# A comparison of bulk modulus and formation energy in crystals that contain tin

The 10 crystals that contain tin considered here were each calculated with PBE, using GPAW, and their bulk modulus and formation energy are collected in the table.

```
crystal,structure,bulk modulus (GPa),formation energy (eV/atom)
CdSnN2,P-4m2,112.95,0.2835
Sn3N4,Fd-3m,163.20,0.2318
SiSn,Pmma,54.29,0.1575
ZnSnAs2,P3m1,49.98,-0.1433
GeSn2Te2Se,P-3m1,46.16,-0.2564
Tl2SnAs2S6,P-3,24.26,-0.3137
GeSn2S3,P-3m1,57.18,-0.3376
SrSn3,Cu3Au type,41.01,-0.3736
SnSe,rock salt,48.70,-0.4301
Ge2SnO6,C2,29.46,-1.4972
```

The highest bulk modulus in the table belongs to Sn3N4, with 163.20 GPa. At the other end of the range lies Tl2SnAs2S6, with 24.26 GPa. A positive relation between formation energy and bulk modulus is apparent. Crystals whose formation energy is higher generally have a higher bulk modulus, though not in every case. An exception is Tl2SnAs2S6. Its formation energy (−0.3137 eV/atom) is higher than that of SnSe (−0.4301 eV/atom), yet its bulk modulus, 24.26 GPa, is lower than the 48.70 GPa of SnSe.